### Crystals that contain barium: volume per atom and minimum direct gap

Given below are volume per atom and minimum direct gap of 7 crystals that contain barium, as calculated with r2SCAN using VASP.

| crystal | structure | volume per atom (Å³) | minimum direct gap (eV) |
|---|---|---|---|
| BaSi2 | P4_132 | 25.5 | 0.18 |
| BaCaAsI | Pmm2 | 48.0 | 1.29 |
| BaO | NiAs type | 20.5 | 2.92 |
| Ba3ZrTi2O9 | Pmm2 | 13.7 | 2.98 |
| Ba2WTeO8 | I-4 | 16.9 | 3.84 |
| BaSr2Hf3O9 | P-3m1 | 14.0 | 4.51 |
| BaSrHfSnO6 | F-43m | 14.0 | 4.86 |

BaSrHfSnO6 has the largest minimum direct gap in the table, at 4.86 eV. BaSi2 has the smallest, at 0.18 eV. Where the volume per atom is larger, the minimum direct gap is usually smaller. Against this trend, the minimum direct gap of BaSr2Hf3O9 (4.51 eV) is larger than that of Ba3ZrTi2O9 (2.98 eV), even though the volume per atom of BaSr2Hf3O9 (14.0 Å³) is larger than that of Ba3ZrTi2O9 (13.7 Å³).